# Point defects in crystals that contain tin, change in volume per atom, distance to the site's neighbours and density of states near the Fermi level from calculation

The table lists the calculated change in volume per atom, distance to the site's neighbours and density of states near the Fermi level of 10 point defects in crystals that contain tin, obtained with r2SCAN in VASP.

| crystal | crystal structure | defect | change in volume (%) | mean distance to neighbours (Å) | DOS within 0.4 eV of the Fermi level (states/eV per atom) |
|---|---|---|---|---|---|
| Si4Ge2SnC3 | P3m1 | N-doped, cell of 30 atoms | −0.15 | 1.822 | 0.2 |
| Si4GeSn3 | P-43m | C-doped, cell of 32 atoms | −3.93 | 2.018 | 0.0 |
| SiSn | Cm | 25% Ga | −6.23 | 2.471 | 0.2 |
| Si5Sn3 | P3m1 | 5% Al | 0.64 | 2.526 | 0.1 |
| Si2GeSn | P3m1 | 12.5% In | 2.82 | 2.669 | 0.1 |
| Ge3Sn5 | P-43m | As-doped, cell of 32 atoms | 0.90 | 2.735 | 0.1 |
| IrSn2 | fluorite | Sb-doped, cell of 24 atoms | 0.31 | 2.737 | 0.4 |
| CuPd2Sn | P4/mmm | 12.5% Pb | 0.79 | 2.840 | 0.4 |
| Pd2Pt2GeSn | Pmmm | 25% In | 3.12 | 2.916 | 0.4 |
| Nb3Sn | Pm-3n | Bi-doped, cell of 32 atoms | 0.40 | 2.998 | 1.1 |

- The largest distance to the site's neighbours, 2.998 Å, belongs to Bi-doped Nb3Sn, the smallest, 1.822 Å, to N-doped Si4Ge2SnC3.
- The density of states near the Fermi level broadly follows the distance to the site's neighbours: crystals whose distance to the site's neighbours is larger mostly have a higher density of states near the Fermi level.
- The tendency does not hold for Si5Sn3 with 5% Al and N-doped Si4Ge2SnC3: the distance to the site's neighbours of Si5Sn3 with 5% Al is larger (2.526 Å against 1.822 Å), while its density of states near the Fermi level is lower (0.1 states/eV per atom against 0.2 states/eV per atom).
- The mean distance to the site's neighbours is 2.301 Å for the 5 crystals that contain silicon and 2.845 Å for the remainder.